## Results for crystals that contain selenium (bulk modulus, Poisson's ratio and longitudinal speed of sound)

Here are 9 crystals that contain selenium. For each I give the bulk modulus, Poisson's ratio and longitudinal speed of sound as I calculated them at the PET-OMat-S level with UPET.

```
crystal     structure  bulk modulus (GPa)  Poisson's ratio  longitudinal speed of sound (km/s)
Pb4Se3S         Pm-3m               46.58           0.2827                                 3.2
CdHgTeSe         P3m1               37.13           0.3336                                 2.9
Fe2Te3Se           Pm              107.23           0.2354                                 5.0
MgZn4Se5          R3m               53.03           0.3014                                 4.3
MgZnCd2Se4         P1               46.36           0.3268                                 3.9
Pb7Se3S4          R3m               47.76           0.2791                                 3.2
Al4CdAs4Se        R3m               61.74           0.2691                                 5.1
InTlCu2Se4        I-4               49.66           0.3302                                 3.5
Zn2TeSe        P4/mmm               64.75           0.2994                                 4.0
```

Fe2Te3Se comes out on top in bulk modulus at 107.23 GPa, while CdHgTeSe sits at the bottom with 37.13 GPa. I see a general trend: a higher longitudinal speed of sound usually comes with a higher bulk modulus. MgZnCd2Se4 and Pb7Se3S4 don't fit the trend. Although MgZnCd2Se4 has the higher longitudinal speed of sound (3.9 km/s versus 3.2 km/s), its bulk modulus is lower: 46.36 GPa against 47.76 GPa. Split by whether they contain tellurium, the crystals give mean bulk moduli of 69.70 GPa (those 3) and 50.85 GPa (the rest).